Formation energy, mean nearest-neighbour distance and density for a set of crystals of space group R-3m

All values in the table below are results of calculations with AM05 in SIESTA. They give the formation energy, mean nearest-neighbour distance and density of 8 crystals of space group R-3m.

```
crystal   formation energy (eV/atom)  mean nearest-neighbour distance (Å)  density (g/cm³)
K6SeC                         0.2015                               3.0473            1.624
K4HgAs2                      -0.4927                               2.9990            3.178
Li3In2                       -0.3111                               2.8451            4.444
Na6SeC                        0.1858                               2.6707            1.766
Li6SeC                       -0.1716                               2.2257            2.261
LiVO2                        -2.3028                               2.0118            4.512
AlGa3H12                      0.1484                               1.7555            2.068
Al3GaH12                      0.0563                               1.7493            1.395
```

With respect to the formation energy, the extremes are K6SeC at 0.2015 eV/atom and LiVO2 at -2.3028 eV/atom. Crystals with a higher density tend to have a lower formation energy. An exception is Na6SeC compared with Al3GaH12. Although Na6SeC has the higher density, 1.766 g/cm³ against 1.395 g/cm³, its formation energy of 0.1858 eV/atom is higher than the 0.0563 eV/atom of Al3GaH12. With almost equal density, at 4.444 g/cm³ for Li3In2 and 4.512 g/cm³ for LiVO2, the two crystals differ distinctly in formation energy, at -0.3111 eV/atom and -2.3028 eV/atom respectively. The mean formation energy is -0.9285 eV/atom over the 3 crystals that contain lithium and 0.0199 eV/atom over the remaining ones.